We calculate the outward shift of the neighbours, maximum shift of a host atom and defect formation energy of 14 point defects in crystals that contain antimony with PBE, using Quantum ESPRESSO, and collect the results in the table below.

```
crystal       crystal structure                                                                        defect  mean outward shift of neighbours (Å)  max. shift of a host atom (Å)  defect formation energy (eV)
AlInSbAs                 P222_1                                                  Al vacancy, cell of 31 atoms                                 −0.28                          0.499                           2.6
Cs3Sb2Br9                 P-3m1                                                  Sb vacancy, cell of 27 atoms                                 −0.19                          3.323                           2.7
Ga4In2Sb3As3               P3m1                             As-on-Sb antisite (site 2 of 3), cell of 36 atoms                                 −0.14                          0.173                          −0.3
CdCuSb             half-Heusler                                           Cu-on-Cd antisite, cell of 24 atoms                                 −0.11                          0.106                           0.4
Cu4SbAs                    P4mm                                           Cu-on-As antisite, cell of 24 atoms                                 −0.02                          0.144                           0.6
Nb2MnCoSb2                  R3m                                           Mn-on-Co antisite, cell of 24 atoms                                 −0.02                          0.031                           1.1
YPdSb              half-Heusler                                                   Y vacancy, cell of 23 atoms                                 −0.01                          0.044                           4.1
Al12Sb2AsP9                  Cm                              P-on-Al antisite (site 8 of 8), cell of 24 atoms                                  0.04                          0.113                           2.9
Cs2AgSbCl6                Fm-3m                                                  Cs vacancy, cell of 29 atoms                                  0.05                          0.131                           4.0
In2SbAs                    P3m1                                           In-on-As antisite, cell of 36 atoms                                  0.10                          0.105                           1.6
BiSbAs2O10                  P-1                                     O vacancy (site 3 of 5), cell of 27 atoms                                  0.12                          0.344                           0.4
In5SbP4                     R3m                             Sb-on-In antisite (site 5 of 5), cell of 30 atoms                                  0.13                          0.168                           1.8
Al4SbPN2                     Pm                                    Al vacancy (site 1 of 4), cell of 31 atoms                                  0.24                          0.358                           0.7
RuSb2                      Pnnm  Sb-on-Ru antisite, −2.4% biaxial strain in the (001) plane, cell of 24 atoms                                  0.26                          0.378                           2.9
```

In this table the defect formation energy and the outward shift of the neighbours show no clear relation.